This table collects calculated shear modulus, lattice parameter a and Debye temperature for 10 crystals of space group P3m1 that contain sulfur. All values come from PBEsol calculations carried out in VASP.

```
crystal       shear modulus (GPa)  a (Å)  elastic Debye temperature (K)
Pb3TeSeS                       30  4.346                          204.2
Mg3Cd3Se5S                     15  4.234                          207.9
Mg4Se3S                        15  4.169                          256.8
Mg3HgSe2S2                     16  4.153                          224.2
ZnHg3Se2S2                     16  4.139                          169.9
Mg2SeS                         16  4.121                          281.0
Mg6TeS5                        16  4.083                          294.4
Zn2CdHgSe2S2                   21  4.055                          221.3
Mg3Zn2CdS6                     21  3.944                          305.0
Be3HgSe2S2                     40  3.671                          351.0
```

At one end of the range stands Pb3TeSeS, with a lattice parameter a of 4.346 Å. At the other stands Be3HgSe2S2, with 3.671 Å. As a rule, though not without exceptions, the crystals whose Debye temperature is higher have the smaller lattice parameter a. One exception is Mg3Cd3Se5S: its Debye temperature of 207.9 K is higher than the 169.9 K of ZnHg3Se2S2, but its lattice parameter a, 4.234 Å, is larger than that of ZnHg3Se2S2, 4.139 Å.